For 10 point defects in crystals that contain iron, the density of states near the Fermi level and maximum atomic spin moment were computed at the LAK level with VASP. The values are given in the table. Structural relaxation had been performed beforehand with PBE.

| crystal | crystal structure | defect | DOS within 0.4 eV of the Fermi level (states/eV per atom) | max. spin moment of an atom (μB) |
|---|---|---|---|---|
| FeCoMo4B4 | P4/m | 25% Ga | 0.5 | 2.751 |
| Zr2FeCo3 | R-3m | 25% Na | 0.7 | 2.766 |
| Fe3Sn | P6_3/mmc | 25% Zn | 0.5 | 2.817 |
| NaFeAs | P4/nmm | Na vacancy, cell of 23 atoms | 0.5 | 2.970 |
| Fe8CN | Fm-3m | 12.5% Ni | 0.6 | 3.134 |
| FeCo | CsCl type | 25% Ru | 0.2 | 3.154 |
| FeNi3 | I4/mmm | Ni vacancy (site 1 of 2), cell of 31 atoms | 0.6 | 3.204 |
| FeSe | NiAs type | Sb-doped, cell of 32 atoms | 0.8 | 3.230 |
| Mn2FeIr | Heusler | Ir-on-Mn antisite, cell of 32 atoms | 1.0 | 3.588 |
| Fe4O3F5 | Amm2 | O vacancy (site 2 of 3), cell of 23 atoms | 0.4 | 3.990 |

The values gave no indication of a clear link between the density of states near the Fermi level and the maximum atomic spin moment. Among these crystals, the density of states near the Fermi level was highest for the Ir-on-Mn antisite in Mn2FeIr, with 1.0 states/eV per atom, and lowest for FeCo with 25% Ru, with 0.2 states/eV per atom.